## Volume per atom and formation energy computed for a set of crystals of four elements

The table lists the volume per atom and formation energy of 11 crystals of four elements, calculated with PBEsol in CP2K.

```
crystal             volume per atom (Å³)  formation energy (eV/atom)
PtSi2SnC2 (Imm2)                    14.2                       0.039
In5BiSb3P (R3m)                     34.1                      -0.005
AlGa3Sb2N2 (Pmm2)                   18.9                      -0.060
ZrTiMo2Si4 (Pmm2)                   15.5                      -0.387
Ti2TaVSi4 (Pmmm)                    14.2                      -0.485
TaNbAg2O6 (C2)                      15.9                      -1.957
ZrTiGe2O6 (I4mm)                    13.3                      -2.301
Sr2NbSnO6 (I4/m)                    14.1                      -2.529
SrMgNb2O6 (P4/mmm)                  12.9                      -2.573
Li2TaNbO6 (R-3)                     10.6                      -2.720
Sr2TiSnO6 (I4/m)                    12.8                      -2.727
```

The formation energy ranges from -2.727 eV/atom for Sr2TiSnO6 to 0.039 eV/atom for PtSi2SnC2. A higher formation energy mostly goes with a larger volume per atom in this table. Compared with TaNbAg2O6, PtSi2SnC2 goes against the tendency. Its formation energy is higher (0.039 eV/atom against -1.957 eV/atom), but its volume per atom is smaller (14.2 Å³ against 15.9 Å³). Averaged over the 6 crystals that contain oxygen, the formation energy is -2.468 eV/atom. The remaining crystals average -0.180 eV/atom.